The following table holds calculated values of the minimum optical phonon frequency, maximum zone-centre phonon frequency without LO shift and Young's modulus for 7 crystals that contain silicon. The calculations were done with PET-OMat-S in UPET.

```
crystal      structure  min. optical phonon at Γ (cm⁻¹)  max. phonon at Γ, no LO shift (cm⁻¹)  Young's modulus (GPa)
NiPd2RuSi8          Cm                               59                                 373.6                  54.36
Nb8GaNi2Si        P422                              105                                 381.3                 206.86
Zr2VCo3Si3        Amm2                              111                                 411.4                 223.11
ZrHf3Ti4Si8         Pm                               96                                 413.6                 224.15
Si7Ge5              Cm                               65                                 472.7                 128.87
Si3GeC2           Pmm2                               97                                 755.8                 219.62
Si4GeC5            R3m                              131                                 903.8                 405.44
```

Where the Young's modulus is higher, the minimum optical phonon frequency is mostly higher too. An exception is seen with ZrHf3Ti4Si8 and Nb8GaNi2Si: ZrHf3Ti4Si8 has the higher Young's modulus (224.15 GPa against 206.86 GPa), yet its minimum optical phonon frequency (96 cm⁻¹) is lower than that of Nb8GaNi2Si (105 cm⁻¹). The Young's modulus ranges from 54.36 GPa for NiPd2RuSi8 to 405.44 GPa for Si4GeC5. Whether all of these crystals can actually be made is not shown by such calculations, and some exist only on paper.